## Table of band gap, ionisation energy and electron affinity for films with (001) faces

Each row of the table corresponds to one of 14 films with (001) faces and gives its band gap, ionisation energy and electron affinity. The values were calculated with HSE06@PBE using GPAW. The geometries come from an earlier relaxation with PBE and were kept as they were for the present calculations.

```
crystal        crystal structure                    film  band gap (eV)  ionisation energy (eV)  electron affinity (eV)
RbH(001)               rock salt                   6.0 Å            3.6                   4.245                   0.613
Na3HF2(001)                 C2/m                   6.3 Å            4.9                   5.643                   0.704
MgO(001)               rock salt                   8.5 Å            5.0                   6.530                   1.483
KI(001)                        –  11 Å, K at the surface            4.8                   6.388                   1.580
BaWO4(001)                I4_1/a                   6.5 Å            6.4                   8.062                   1.681
HfO2(001)                 P2_1/c                   5.3 Å            6.0                   8.323                   2.276
GaBiO3(001)                 C2/m                  13.8 Å            3.2                   6.115                   2.915
SrLiSbS3(001)             P2_1/c                  12.1 Å            2.5                   5.468                   2.920
MgZnO2(001)                    –  9 Å, Zn at the surface            2.9                   5.938                   3.022
SiGe(001)                   Pmma         5.6 Å, H-capped            2.6                   5.649                   3.070
KSbS2(001)                  C2/c                  11.9 Å            2.2                   5.242                   3.080
ZnS2(001)                   Pa-3                  12.0 Å            2.5                   5.816                   3.340
PbS(001)               rock salt                   9.0 Å            1.5                   4.869                   3.405
SrSnO3(001)                 Pnma                   8.7 Å            2.6                   7.183                   4.584
```

A larger band gap mostly goes together with a smaller electron affinity in this set, with some exceptions. An example that runs the other way is BaWO4(001), whose band gap of 6.4 eV is larger than the 3.6 eV of RbH(001), while its electron affinity, 1.681 eV, is larger than the 0.613 eV found for RbH(001). Among the crystals listed, the largest electron affinity belongs to SrSnO3(001) (4.584 eV) and the smallest electron affinity to RbH(001) (0.613 eV).